### Calculated Young's modulus, band gap, maximum zone-centre phonon frequency without LO shift and minimum optical phonon frequency of crystals that contain oxygen

In this section I turn to 7 crystals that contain oxygen. Their Young's modulus, band gap, maximum zone-centre phonon frequency without LO shift and minimum optical phonon frequency, as listed below, come from calculations with PBE+D3 that I carried out in SIESTA.

```json
[
  {"crystal": "Ba2ZnHgO4 (P4/mmm)", "Young's modulus (GPa)": 44.12, "band gap (eV)": 0.00, "max. phonon at Γ, no LO shift (cm⁻¹)": 587.2, "min. optical phonon at Γ (cm⁻¹)": 53},
  {"crystal": "CdSnO3 (R32)", "Young's modulus (GPa)": 132.92, "band gap (eV)": 0.20, "max. phonon at Γ, no LO shift (cm⁻¹)": 594.4, "min. optical phonon at Γ (cm⁻¹)": 92},
  {"crystal": "LiBiO3 (R-3)", "Young's modulus (GPa)": 72.41, "band gap (eV)": 0.84, "max. phonon at Γ, no LO shift (cm⁻¹)": 523.1, "min. optical phonon at Γ (cm⁻¹)": 89},
  {"crystal": "LiAuO (I4/mmm)", "Young's modulus (GPa)": 65.98, "band gap (eV)": 0.95, "max. phonon at Γ, no LO shift (cm⁻¹)": 681.3, "min. optical phonon at Γ (cm⁻¹)": 45},
  {"crystal": "ZnO (wurtzite)", "Young's modulus (GPa)": 89.76, "band gap (eV)": 0.96, "max. phonon at Γ, no LO shift (cm⁻¹)": 527.7, "min. optical phonon at Γ (cm⁻¹)": 116},
  {"crystal": "Sb2IBrO2 (P4mm)", "Young's modulus (GPa)": 38.71, "band gap (eV)": 1.12, "max. phonon at Γ, no LO shift (cm⁻¹)": 445.4, "min. optical phonon at Γ (cm⁻¹)": 23},
  {"crystal": "Bi2IBrO2 (P4mm)", "Young's modulus (GPa)": 57.73, "band gap (eV)": 1.47, "max. phonon at Γ, no LO shift (cm⁻¹)": 437.9, "min. optical phonon at Γ (cm⁻¹)": 54}
]
```

Looking down the table, I see that the crystals with a higher Young's modulus mostly show a higher minimum optical phonon frequency too. A counterexample: CdSnO3 (Young's modulus 132.92 GPa, minimum optical phonon frequency 92 cm⁻¹) and ZnO (Young's modulus 89.76 GPa, minimum optical phonon frequency 116 cm⁻¹). The Young's modulus of CdSnO3 is higher, yet its minimum optical phonon frequency is lower.